Summary of Fermi velocity and density of states near the Fermi level for crystals of two elements

The Fermi velocity and density of states near the Fermi level of 12 crystals of two elements were calculated with CP2K 2026.2 at the optB88-vdW level and are collected in the table. The crystal structures had been relaxed beforehand with PBEsol. Note on the columns: the mean atomic mass is taken from the formula, not calculated.

```
crystal	structure	mean atomic mass (u)	mean Fermi velocity (×10⁵ m/s)	DOS within 0.2 eV of the Fermi level (states/eV per atom)
TiAg	P4/nmm	77.9	4.18	0.57
Pd2Pt	P-3m1	136.0	3.10	1.84
NiSi2	fluorite	38.3	7.00	0.29
ScB2	P6/mmm	22.2	5.86	0.30
InSn	C2/m	116.8	13.20	0.45
NbN	wurtzite	53.5	3.26	0.31
NbN	NiAs type	53.5	4.83	0.19
Pt2W	Immm	191.3	5.72	0.55
AlRu3	Immm	82.5	3.25	0.91
Ru2Mo	CdI2 type	99.4	3.93	0.99
NbPt2	Immm	161.0	6.34	0.54
VPt2	Immm	147.0	4.72	0.68
```

In most cases a crystal with a higher Fermi velocity has a lower density of states near the Fermi level. The tendency does not hold for InSn against NbN (NiAs type): the Fermi velocity is higher for InSn (13.20 ×10⁵ m/s against 4.83 ×10⁵ m/s), whereas its density of states near the Fermi level is higher (0.45 states/eV per atom against 0.19 states/eV per atom).